### Numerical results for crystals of three elements: elastic constant C13, longitudinal speed of sound, shear modulus and elastic constant C11

For 7 crystals of three elements, the elastic constant C13, longitudinal speed of sound, shear modulus and elastic constant C11 were calculated with PBEsol, using VASP 6.6.1, and are listed below.

```
crystal	structure	C13 (GPa)	longitudinal speed of sound (km/s)	shear modulus (GPa)	C11 (GPa)
HfNb2C3	P-3m1	184.20	7.724	212.27	565.83
MoSiC2	P3m1	151.78	7.924	82.35	342.62
CaPd2Ge2	I4/mmm	89.52	4.390	29.73	141.16
B3P2N	P3m1	65.97	11.423	153.94	376.59
ZnHgSe2	P6_3mc	39.13	3.434	18.95	77.83
Hg2TeS	R3m	34.87	2.906	13.24	69.67
LiCdSb	P6_3mc	19.36	3.353	16.31	70.67
```

The shear modulus and the longitudinal speed of sound tend to rise together: where the shear modulus is higher, the longitudinal speed of sound is mostly higher as well. Compared with MoSiC2, HfNb2C3 has a higher shear modulus (212.27 GPa against 82.35 GPa) but a longitudinal speed of sound that is lower (7.724 km/s against 7.924 km/s). This pair runs against the tendency. In the table, the longitudinal speed of sound of B3P2N (11.423 km/s) is the highest, and that of Hg2TeS (2.906 km/s) the lowest.